Calculated distance to the site's neighbours and change in volume per atom of point defects in crystals that contain germanium

We begin with a table of 7 point defects in crystals that contain germanium, giving the distance to the site's neighbours and change in volume per atom of each as calculated with SCAN in the program VASP.

<table>
<tr><th>crystal</th><th>crystal structure</th><th>defect</th><th>mean distance to neighbours (Å)</th><th>change in volume (%)</th></tr>
<tr><td>Ge</td><td>Ia-3</td><td>12.5% Sb</td><td>2.7368</td><td>6.9</td></tr>
<tr><td>Si4Ge3Sn</td><td>P3m1</td><td>25% Al</td><td>2.4670</td><td>3.4</td></tr>
<tr><td>Ge3N4</td><td>I-43d</td><td>Hf-doped, cell of 28 atoms</td><td>2.0112</td><td>2.5</td></tr>
<tr><td>Ba2Ge</td><td>Pnma</td><td>Sn-doped, cell of 24 atoms</td><td>3.6546</td><td>1.7</td></tr>
<tr><td>SiGe2SnO8</td><td>Imm2</td><td>16.7% B</td><td>1.9019</td><td>0.7</td></tr>
<tr><td>YAl2Ge2</td><td>P-3m1</td><td>As-doped, cell of 30 atoms</td><td>2.5597</td><td>0.4</td></tr>
<tr><td>MgGeP2</td><td>I-42d</td><td>Li-doped, cell of 32 atoms</td><td>2.4745</td><td>-0.6</td></tr>
</table>

At one end of the range of distances to the site's neighbours stands Sn-doped Ba2Ge, with 3.6546 Å. At the other end is SiGe2SnO8 with 16.7% B, with 1.9019 Å. The distance to the site's neighbours does not follow the change in volume per atom in any obvious way here.